# Indium-doped crystals that contain germanium: calculated distance to the site's neighbours and change in volume per atom

Using PBEsol as implemented in VASP 6.6.1, we computed the distance to the site's neighbours and change in volume per atom of 8 indium-doped crystals that contain germanium. The table below summarizes these values.

```
crystal     crystal structure                                                               defect  mean distance to neighbours (Å)  change in volume (%)
Si5GeSnC5                  Cm                                           In-doped, cell of 36 atoms                           2.1626                 2.229
Si3Ge                      Pm                                           In-doped, cell of 24 atoms                           2.5285                 1.896
Si7Ge                      Pm                                           In-doped, cell of 32 atoms                           2.5333                 1.423
Cu2HgGeS4               I-42m  In-doped, +1.5% biaxial strain in the (001) plane, cell of 32 atoms                           2.5379                 0.379
ZnCdGe2P4                 I-4                                           In-doped, cell of 32 atoms                           2.5419                 1.085
V3Ge                    Pm-3n                                           In-doped, cell of 32 atoms                           2.7331                 1.679
Mg2Ge            antifluorite                                           In-doped, cell of 48 atoms                           2.8145                 1.202
GeSn2Te2Se               P3m1                                           In-doped, cell of 24 atoms                           3.1270                -1.065
```

The change in volume per atom and the distance to the site's neighbours largely run against each other, so a larger change in volume per atom mostly comes with a smaller distance to the site's neighbours. The trend does not hold for In-doped V3Ge and In-doped Cu2HgGeS4. Although the change in volume per atom of In-doped V3Ge, 1.679 %, is larger than that of In-doped Cu2HgGeS4, 0.379 %, its distance to the site's neighbours is larger, at 2.7331 Å against 2.5379 Å. Of the entries, 3 crystals contain silicon, and their mean distance to the site's neighbours is 2.4081 Å, whereas the remaining crystals average 2.7509 Å.